Below are the surface energy, band gap and mean nearest-neighbour distance for 9 films that contain phosphorus, calculated with PBE as implemented in Quantum ESPRESSO.

| crystal | crystal structure | film | surface energy (J/m²) | band gap (eV) | mean nearest-neighbour distance (Å) |
|---|---|---|---|---|---|
| InBP2(11-20) | R3m | 3.7 Å | 0.092 | 1.16 | 2.0506 |
| GaInP2(11-20) | P3m1 | 4.0 Å | 0.438 | 1.93 | 2.3650 |
| GaIn5P6(10-10) | P31m | 6.2 Å | 0.589 | 1.23 | 2.4963 |
| GaP(110) | zinc blende | 9.7 Å | 0.752 | 1.05 | 2.3622 |
| RuP4(001) | P-1 | 18.8 Å | 1.403 | 0.42 | 2.2281 |
| MoP2(100) | C2/m | 3.7 Å | 1.407 | 0.00 | 2.4394 |
| WP2(010) | Cmc2_1 | 16.8 Å | 1.411 | 0.00 | 2.2879 |
| VCoP2(11-20) | P6_3/mmc | 6.6 Å | 1.909 | 0.00 | 2.2125 |
| NbP(110) | I4_1md | 7.1 Å | 2.176 | 0.00 | 2.4678 |

The mean nearest-neighbour distance is largest for GaIn5P6(10-10), at 2.4963 Å, and smallest for InBP2(11-20), at 2.0506 Å. Sorting by mean nearest-neighbour distance tells little about the surface energy here, as the two do not appear to be related.